**Data brief: distance to the site's neighbours and change in volume per atom of point defects in crystals that contain copper**

Calculations with PET-OMat-S in UPET 0.3.1 gave the distance to the site's neighbours and change in volume per atom of 11 point defects in crystals that contain copper, which are listed in the table.

| crystal | crystal structure | defect | mean distance to neighbours (Å) | change in volume (%) |
|---|---|---|---|---|
| Cu3Pt | Cu3Au type | 12.5% Pb | 2.7205 | 2.213 |
| LaCuSeO | P4/nmm | P-doped, cell of 32 atoms | 2.3191 | −0.475 |
| InCuTe2 | I-42d | Pb-doped, cell of 32 atoms | 3.0486 | 1.251 |
| CaCu2O3 | Pmmn | 8.33% H | 1.6254 | −0.491 |
| MgCu2 | cubic Laves | Pt-doped, cell of 24 atoms | 2.5796 | 1.356 |
| GaInCu2Se4 | I-4 | Si-doped, cell of 32 atoms | 2.3689 | −0.129 |
| GaInCu2O4 | P-6m2 | N-doped, cell of 48 atoms | 1.7968 | 0.126 |
| CdCu2SnTe4 | I-42m | Ag-doped, cell of 32 atoms | 2.7728 | 1.445 |
| InTlCu2Se4 | I-4 | Zn-doped, cell of 32 atoms | 2.5050 | 1.310 |
| Al2Cu | antifluorite | 12.5% Ge | 2.5080 | 0.259 |
| Cu2As2O7 | C2 | 16.7% Ag | 2.1699 | 0.805 |

A larger distance to the site's neighbours tended to go with a larger change in volume per atom. P-doped LaCuSeO and N-doped GaInCu2O4 went against this tendency. P-doped LaCuSeO had the larger distance to the site's neighbours (2.3191 Å against 1.7968 Å), yet its change in volume per atom (−0.475 %) was smaller than that of N-doped GaInCu2O4 (0.126 %). Pb-doped InCuTe2 had the largest distance to the site's neighbours, at 3.0486 Å, and CaCu2O3 with 8.33% H the smallest, at 1.6254 Å.